Computed gap between filled and empty levels and maximum atomic spin moment of point defects in crystals that contain fluorine

We calculated gap between filled and empty levels and maximum atomic spin moment for 11 point defects in crystals that contain fluorine. The runs used HSE06@PBE in GPAW. Results are in the table. Before these calculations, the structures were relaxed with PBEsol.

| crystal | crystal structure | defect | gap between filled and empty levels (eV) | max. spin moment of an atom (μB) |
|---|---|---|---|---|
| LuYF6 | P2/m | Zr-doped, cell of 32 atoms | 1.917 | 0.67 |
| Rb2MgF4 | I4/mmm | Au-doped, cell of 35 atoms | 2.464 | 0.62 |
| MgF2 | rutile | 25% O, −2.4% biaxial strain in the (001) plane | 3.331 | 0.51 |
| K2PtF6 | P-3m1 | 8.33% O | 2.288 | 0.39 |
| PbF2 | Pnma | Ga-doped, cell of 24 atoms | 1.569 | 0.33 |
| InF3 | R-3c | Pb-doped, −1.5% biaxial strain in the (0001) plane, cell of 32 atoms | 1.127 | 0.30 |
| NaLi4F5 | I4/mmm | Cd-doped, cell of 50 atoms | 1.212 | 0.24 |
| AlF3 | Cmcm | F vacancy (site 1 of 4), cell of 23 atoms | 2.209 | 0.10 |
| LaOF | P4/nmm | F vacancy, cell of 23 atoms | 1.353 | 0.05 |
| KMgF3 | cubic perovskite | F vacancy, cell of 39 atoms | 1.808 | 0.04 |
| LiF | I4/mmm | F vacancy, −1.6% biaxial strain in the (001) plane, cell of 31 atoms | 2.542 | 0.03 |

MgF2 with 25% O has the largest gap between filled and empty levels in the table, at 3.331 eV. Pb-doped InF3 has the smallest, at 1.127 eV. Knowing the gap between filled and empty levels of a crystal in this table does not help predict its maximum atomic spin moment. Grouped by whether they contain magnesium: mean gap between filled and empty levels is 2.534 eV for the 3 that do and 1.777 eV for those that do not.